**Calculated maximum atomic spin moment and gap between filled and empty levels of point defects in crystals that contain gallium**

Using VASP with HSE06, the maximum atomic spin moment and gap between filled and empty levels were calculated for 14 point defects in crystals that contain gallium, and the results are collected below. The geometries were not optimised in these runs but taken from relaxations performed with r2SCAN.

| crystal | crystal structure | defect | max. spin moment of an atom (μB) | gap between filled and empty levels (eV) |
|---|---|---|---|---|
| Al2Ga3N5 | I-4m2 | 25% Zn | 0.152 | 0.000 |
| GaAlN2 | P3m1 | Mg-doped, cell of 32 atoms | 0.184 | 0.000 |
| Ga2InP3 | P6_3mc | P vacancy (next to 1 Ga and 3 In), cell of 35 atoms | 0.236 | 0.022 |
| Ga3InCu4O8 | P2/m | Cu vacancy (site 1 of 2), cell of 31 atoms | 0.273 | 0.000 |
| AlGa2InO6 | R3 | Pb-doped, cell of 40 atoms | 0.288 | 0.668 |
| GaAlAs2 | Cm | Ga vacancy (site 1 of 2), cell of 31 atoms | 0.309 | 0.052 |
| ScGaN2 | R-3m | Sc vacancy, cell of 27 atoms | 0.313 | 0.000 |
| Al3Ga2InN6 | Cm | Ga vacancy (site 1 of 2), cell of 23 atoms | 0.548 | 0.726 |
| MgScGaO4 | R3m | Sc vacancy, cell of 27 atoms | 0.657 | 0.171 |
| GaInO3 | P6_3/mmc | Ni-doped, cell of 40 atoms | 0.913 | 1.653 |
| GaInTe2 | I4/mcm | Ni-doped, cell of 32 atoms | 1.011 | 0.511 |
| GaP | zinc blende | Ta-doped, cell of 32 atoms | 1.134 | 1.175 |
| GaN | wurtzite | Co-doped, cell of 36 atoms | 2.951 | 1.388 |
| GaInP2 | Cm | Fe-doped, cell of 32 atoms | 3.712 | 1.409 |

In general, the maximum atomic spin moment is larger where the gap between filled and empty levels is larger, although the trend is not strict. The tendency does not hold for the P vacancy in Ga2InP3 and the Sc vacancy in ScGaN2. Although the P vacancy in Ga2InP3 has a larger gap between filled and empty levels (0.022 eV, against 0.000 eV for the Sc vacancy in ScGaN2), its maximum atomic spin moment of 0.236 μB is smaller than the 0.313 μB of the Sc vacancy in ScGaN2.